For 14 crystals of four elements, the minimum direct gaps were calculated with PBE0@PBE. The calculations were performed with GPAW, and the results are collected in the table. All calculations were performed on structures previously relaxed with r2SCAN+rVV10. The column for the mean atomic mass contains no calculated results, since this quantity is determined by the formula.

```
crystal,structure,mean atomic mass (u),minimum direct gap (eV)
GeBi2Sb2Te7,P3m1,136,1.176
WMo3Te7Se,P3m1,120,1.933
Ge2Sn2Te3Se,Pm,106,1.503
TaPb2BiO6,Pmm2,90,3.220
NbPb2BiO6,Pmm2,81,3.238
Ge4TeSe2S,Pm,76,1.886
Ge5Sn3Se4S4,Pm,73,2.006
TaSn2BiO6,Pmm2,72,3.295
GeSn2Se3S3,Cm,71,1.982
GeSnPb2F8,P4mm,63,5.253
Ca2TaBiO6,Pmm2,57,3.885
Sr2GeSnF8,P4mm,43,5.493
MgZrGe2O5,P3m1,38,3.330
Ca2GeSnF8,P4mm,35,5.564
```

With 5.564 eV, Ca2GeSnF8 has the largest minimum direct gap of all crystals in the table, whereas the minimum direct gap of GeBi2Sb2Te7 is smallest, at 1.176 eV. The mean atomic masses and minimum direct gaps in the table are broadly anticorrelated: crystals with a higher mean atomic mass mostly show a smaller minimum direct gap. One deviation from the trend is found when NbPb2BiO6 is compared with GeSn2Se3S3: with a higher mean atomic mass (81 u against 71 u), NbPb2BiO6 nevertheless has a minimum direct gap that is larger (3.238 eV against 1.982 eV). The mean minimum direct gap amounts to 5.437 eV for the 3 crystals that contain fluorine and to 2.496 eV for all other crystals in the table.